For 11 crystals of the CsCl type, we calculated Fermi velocity and density of states near the Fermi level with r2SCAN+rVV10 in VASP. The results are in the table. All crystal structures had been relaxed with PBE before these calculations. The column with mean atomic mass needs no calculation. The formula fixes it.

| crystal | mean Fermi velocity (×10⁵ m/s) | DOS within 0.2 eV of the Fermi level (states/eV per atom) | mean atomic mass (u) |
|---|---|---|---|
| ZrCu | 2.866 | 1.4 | 77.4 |
| FePd | 3.315 | 1.1 | 81.1 |
| ZrPt | 5.622 | 1.0 | 143.2 |
| ZrRh | 5.694 | 0.9 | 97.1 |
| MnFe | 3.514 | 0.8 | 55.4 |
| CoPt | 4.586 | 0.8 | 127.0 |
| ScAg | 5.162 | 0.7 | 76.4 |
| AlNi | 7.076 | 0.4 | 42.8 |
| FeCo | 6.847 | 0.3 | 57.4 |
| TiRu | 7.398 | 0.2 | 74.5 |
| ZrOs | 9.602 | 0.2 | 140.7 |

The density of states near the Fermi level and the Fermi velocity mostly run against each other: a higher density of states near the Fermi level usually means a lower Fermi velocity. The trend fails for ZrPt and MnFe. ZrPt has the higher density of states near the Fermi level of the two, 1.0 states/eV per atom against 0.8 states/eV per atom. Still, its Fermi velocity is higher, at 5.622 ×10⁵ m/s against 3.514 ×10⁵ m/s. ZrOs has the highest Fermi velocity, at 9.602 ×10⁵ m/s. ZrCu has the lowest Fermi velocity, at 2.866 ×10⁵ m/s.